## Films that contain lithium: band gap, ionisation energy and electron affinity

This table collects calculated band gap, ionisation energy and electron affinity for 8 films that contain lithium. The calculations were carried out in VASP 6.6.1 with SCAN. All structures had first been relaxed with PBE, and these relaxed structures were then used for the calculations.

<table>
<tr><th>crystal</th><th>crystal structure</th><th>film</th><th>band gap (eV)</th><th>ionisation energy (eV)</th><th>electron affinity (eV)</th></tr>
<tr><td>CsLiBr2(100)</td><td>P4/nmm</td><td>15.7 Å</td><td>4.912</td><td>6.3</td><td>1.351</td></tr>
<tr><td>Na2Li4Te3(111)</td><td>–</td><td>11 Å, Na at the surface</td><td>2.052</td><td>2.9</td><td>0.836</td></tr>
<tr><td>Li2ScBiS4(010)</td><td>C2/m</td><td>3.8 Å</td><td>3.098</td><td>6.0</td><td>2.944</td></tr>
<tr><td>LiZnSb(10-10)</td><td>P6_3mc</td><td>15.5 Å</td><td>0.398</td><td>4.3</td><td>3.951</td></tr>
<tr><td>Li2AgSb(100)</td><td>Cmcm</td><td>4.0 Å</td><td>0.346</td><td>3.1</td><td>2.709</td></tr>
<tr><td>LiBeAs(100)</td><td>P4/nmm</td><td>7.5 Å</td><td>1.638</td><td>4.3</td><td>2.691</td></tr>
<tr><td>Li4In2Te3(111)</td><td>–</td><td>11 Å, In at the surface</td><td>1.951</td><td>4.7</td><td>2.755</td></tr>
<tr><td>Li2PdH4(101)</td><td>I4/mmm</td><td>3.7 Å</td><td>2.916</td><td>5.9</td><td>2.976</td></tr>
</table>

There is a general tendency for the ionisation energy to be higher where the band gap is larger. Na2Li4Te3(111) and LiZnSb(10-10) are a case where the tendency fails, since Na2Li4Te3(111) has the larger band gap (2.052 eV compared with 0.398 eV) but an ionisation energy that is lower (2.9 eV compared with 4.3 eV). CsLiBr2(100) comes out with the largest band gap in the table, 4.912 eV, whilst Li2AgSb(100) has the smallest band gap, 0.346 eV.